Computed band gap and mean nearest-neighbour distance in films that contain beryllium

This table gives calculated values of the band gap and mean nearest-neighbour distance for 10 films that contain beryllium. The calculations used PBE as implemented in GPAW 26.7.0.

| crystal | crystal structure | film | band gap (eV) | mean nearest-neighbour distance (Å) |
|---|---|---|---|---|
| BeSiN2(110) | I-42d | 8.6 Å | 2.7 | 1.7111 |
| BeSe(110) | zinc blende | 9.2 Å | 2.2 | 2.2016 |
| BeCd2Se2S(010) | Imm2 | 6.1 Å | 1.3 | 2.3633 |
| LiBeAs(100) | P4/nmm | 9.4 Å | 1.1 | 2.3779 |
| K4BeAsP(11-20) | R3m | 14.2 Å | 0.4 | 2.7203 |
| BeGeAs2(11-20) | R3m | 9.7 Å | 0.2 | 2.2946 |
| Be2B(111) | – | 11 Å, Be at the surface | 0.0 | 1.9519 |
| ZrBeSi(11-20) | P6_3/mmc | 9.3 Å | 0.0 | 2.3678 |
| BeGeAsP(11-20) | R3m | 5.7 Å | 0.0 | 2.2353 |
| MnBe3B2(111) | – | 11 Å, Mn at the surface | 0.0 | 1.9870 |

In this table, the mean nearest-neighbour distance and the band gap show no clear relation to each other. The mean nearest-neighbour distance ranges from 1.7111 Å for BeSiN2(110) to 2.7203 Å for K4BeAsP(11-20).